Calculations with SevenNet-0 in SevenNet 0.13.0 gave the Poisson's ratio and formation energy shown here for 11 crystals of space group R3m that contain oxygen. Calculations of this kind do not show whether all of these crystals can be made. Some exist only on paper.

| crystal | Poisson's ratio | formation energy (eV/atom) |
|---|---|---|
| CaZrO2F2 | 0.307 | -3.49 |
| LuAlO3 | 0.306 | -3.33 |
| ZrHf2NbO8 | 0.319 | -3.16 |
| BaScNbSnO6 | 0.345 | -2.69 |
| ZrHfSn2O6 | 0.322 | -2.52 |
| MgAlInO4 | 0.331 | -2.43 |
| YZnGaO4 | 0.345 | -2.37 |
| ScZnInO4 | 0.351 | -2.22 |
| Mg2Zn3O5 | 0.350 | -1.94 |
| LaLuCO | 0.354 | -1.66 |
| HfSnCO | 0.320 | -1.16 |

LuAlO3 has the lowest Poisson's ratio in the table, at 0.306. The highest Poisson's ratio, 0.354, is found for LaLuCO. Where the formation energy is higher, the Poisson's ratio is mostly higher as well. The tendency does not hold in every case. Compare HfSnCO and BaScNbSnO6: the former has the higher formation energy (-1.16 eV/atom against -2.69 eV/atom), but its Poisson's ratio is lower (0.320 against 0.345). For the 3 entries that contain zinc, the mean Poisson's ratio is 0.349, compared with 0.326 for all other entries.